## Calculated band gap and volume per atom for crystals of space group P3_121

For 6 crystals of space group P3_121 the calculated band gap and volume per atom are given below. The calculations used r2SCAN+D3(BJ) and were run in GPAW.

```
crystal  band gap (eV)  volume per atom (Å³)
HgO               1.45                 16.11
HgS               0.00                 21.05
GeS2              2.17                 22.60
S                 2.11                 24.62
CdTe              0.67                 30.61
Te                0.29                 33.81
```

GeS2 has the largest band gap here, at 2.17 eV, and HgS the smallest, at 0.00 eV. In this table I see no clear relation between volume per atom and band gap.